## Computed Young's modulus, Poisson's ratio and effective hole mass for crystals of space group R-3m that contain sulfur

The table below lists the Young's modulus, Poisson's ratio and effective hole mass of 9 crystals of space group R-3m that contain sulfur, calculated with PBEsol in VASP 6.6.1.

| crystal | Young's modulus (GPa) | Poisson's ratio | hole mass (mₑ) |
|---|---|---|---|
| Li4SeS | 71 | 0.1940 | 0.62 |
| Mg2SeS | 120 | 0.2213 | 0.40 |
| LiYS2 | 81 | 0.2423 | 0.86 |
| CsCrS2 | 91 | 0.2506 | 1.29 |
| CdPbS2 | 73 | 0.3290 | 0.48 |
| AgBiS2 | 57 | 0.3750 | 0.25 |
| GaCuS2 | 53 | 0.3850 | 0.60 |
| ScAuS2 | 48 | 0.3867 | 0.38 |
| LuAgS2 | 48 | 0.4002 | 0.31 |

Among these crystals, LuAgS2 has the highest Poisson's ratio, at 0.4002, and Li4SeS the lowest, at 0.1940. For most pairs of crystals, the one with the higher Poisson's ratio has the lower Young's modulus. CsCrS2 and Li4SeS run against this tendency. CsCrS2 has the higher Poisson's ratio of the two (0.2506 and 0.1940), while its Young's modulus is higher (91 GPa and 71 GPa).